### Calculated effective hole mass and band gap of crystals that contain indium

Listed below are 11 crystals that contain indium together with their effective hole mass and band gap. These values were obtained from TPSS calculations in VASP. Structural relaxation was carried out in advance with r2SCAN, not with the method used for the values reported here. The mean atomic mass is not a calculated result. It follows directly from the chemical formula.

```
crystal       structure  hole mass (mₑ)  band gap (eV)  mean atomic mass (u)
Al5InAs5P            Cm            0.28          1.516                  54.6
YAl4InN6             Cm            1.35          2.321                  33.0
LaMgInO4           I4mm            2.01          1.670                  48.9
Y2ScAl8InN12         Cm            1.50          2.767                  30.1
Al3Ga2InAs5P         Cm            0.19          1.202                  61.7
Al3InO6              Cm            2.95          3.366                  29.2
Al5InSb2As4          Pm            0.20          0.757                  66.1
Al3In3WO12           R3            6.78          2.950                  42.2
Sc2Al3InN6           Cm            0.74          1.811                  30.8
ScInN2             P2/m            0.61          1.584                  46.9
Sc6AlInN8            P2            0.45          0.762                  32.7
```

Of the crystals in the table, Al3In3WO12 has the largest effective hole mass, at 6.78 mₑ, and Al3Ga2InAs5P has the smallest, at 0.19 mₑ. As a rule, though not without exceptions, the crystals with the larger band gap are also those with the larger effective hole mass. The tendency is not followed by YAl4InN6 and LaMgInO4. Here YAl4InN6 has the larger band gap, 2.321 eV compared with 1.670 eV, while its effective hole mass of 1.35 mₑ is smaller than the value of 2.01 mₑ for LaMgInO4. For the 3 crystals in the table that contain oxygen, the mean effective hole mass amounts to 3.91 mₑ. The remaining crystals average 0.67 mₑ. It should be kept in mind that these calculations do not show whether every crystal listed can be made. Some are known only on paper.